Calculations with PET-MAD-S 1.6 in UPET 0.3.1 provided the density and mean nearest-neighbour distance of 14 elemental crystals, which are summarized in the table below.

```
crystal	structure	density (g/cm³)	mean nearest-neighbour distance (Å)
C	R-3	3.534	1.486
Mn	P4_132	8.598	2.334
Fe	hcp	9.428	2.382
Se	C2/m	5.622	2.634
Nb	P6/mmm	8.351	2.663
As	R-3m	6.232	2.713
Sn	diamond	5.533	2.850
Au	bcc	18.352	2.850
Ta	hcp	16.238	2.890
Ag	R-3m	10.258	2.906
Ta	fcc	16.127	2.976
Mg	fcc	1.762	3.188
Tl	bcc	11.114	3.410
La	hcp	6.279	3.616
```

At the upper end of the density column stands Au with 18.352 g/cm³. At the lower end stands Mg with 1.762 g/cm³. For these crystals, knowing the mean nearest-neighbour distance says little about the density. The mean nearest-neighbour distance is almost equal for Au (2.850 Å) and Ag (2.906 Å), whereas the density is 18.352 g/cm³ for the former and 10.258 g/cm³ for the latter.